### Electron affinity, surface energy, mean nearest-neighbour distance and ionisation energy for a set of films that contain scandium

Here we give the electron affinity, surface energy, mean nearest-neighbour distance and ionisation energy of 7 films that contain scandium. The values come from PBEsol calculations in the unnamed plane-wave code.

| crystal | crystal structure | film | electron affinity (eV) | surface energy (J/m²) | mean nearest-neighbour distance (Å) | ionisation energy (eV) |
|---|---|---|---|---|---|---|
| Sc2BiP(11-20) | P6_3/mmc | 3.8 Å | 4.59 | 1.0 | 2.62 | 5.1 |
| ScVO4(101) | I4_1/a | 8.8 Å | 3.89 | 0.8 | 1.77 | 6.5 |
| Y2Sc2Si3(11-20) | P-6m2 | 4.7 Å | 3.43 | 1.1 | 2.68 | 3.5 |
| Sc5AlN6(100) | C2/m | 13.2 Å | 3.34 | 1.2 | 2.14 | 3.4 |
| Sc4AlN5(100) | I4/m | 13.9 Å | 3.29 | 1.8 | 2.09 | 3.7 |
| ScZnAlO4(11-20) | R3m | 8.0 Å | 2.82 | 1.2 | 1.89 | 5.9 |
| ScN(110) | zinc blende | 8.6 Å | 2.13 | 1.7 | 2.04 | 3.6 |

The ionisation energy is highest for ScVO4(101) (6.5 eV) and lowest for Sc5AlN6(100) (3.4 eV). The table shows a trend. When the mean nearest-neighbour distance is larger, the ionisation energy is mostly lower.

Compare Sc2BiP(11-20) and ScN(110): mean nearest-neighbour distance 2.62 Å and 2.04 Å, ionisation energy 5.1 eV and 3.6 eV. Here the crystal with the larger mean nearest-neighbour distance has the higher ionisation energy, against the trend. The ionisation energy averages 3.6 eV over the 3 crystals that contain nitrogen. Over the other crystals it averages 5.2 eV.